# Calculated mean nearest-neighbour distance and density of crystals of space group Pm

Below, 9 crystals of space group Pm are listed together with their mean nearest-neighbour distance and density, which were obtained from PET-OMAD-S calculations in UPET. The values of mean atomic mass were obtained from the formula, not from the calculations.

```
crystal        mean nearest-neighbour distance (Å)  density (g/cm³)  mean atomic mass (u)
TaWMo6                                        2.70            12.49                 117.6
Ta2PtWSi4                                     2.49            11.98                 106.6
Ni5Pd2IrSi8                                   2.32             7.45                  57.7
YAl2BN4                                       1.77             3.97                  26.2
AgAu3Hg4Te4I4                                 2.71             7.95                 157.4
Pt4SiGe3                                      2.47            13.46                 128.3
Ga3In5Sb5P3                                   2.56             5.38                  92.8
Zr3Hf3C2N2                                    2.25             9.93                  86.1
Zn5Hg3S8                                      2.36             5.77                  74.1
```

The smallest mean nearest-neighbour distance was calculated for YAl2BN4 and the largest for AgAu3Hg4Te4I4, with values of 1.77 Å and 2.71 Å respectively. Crystals with a higher mean atomic mass tend to have a larger mean nearest-neighbour distance as well. Against the trend, a higher mean atomic mass is found for Pt4SiGe3 than for Ga3In5Sb5P3 (128.3 u and 92.8 u), whereas the mean nearest-neighbour distance of Pt4SiGe3 is smaller: 2.47 Å, compared with 2.56 Å.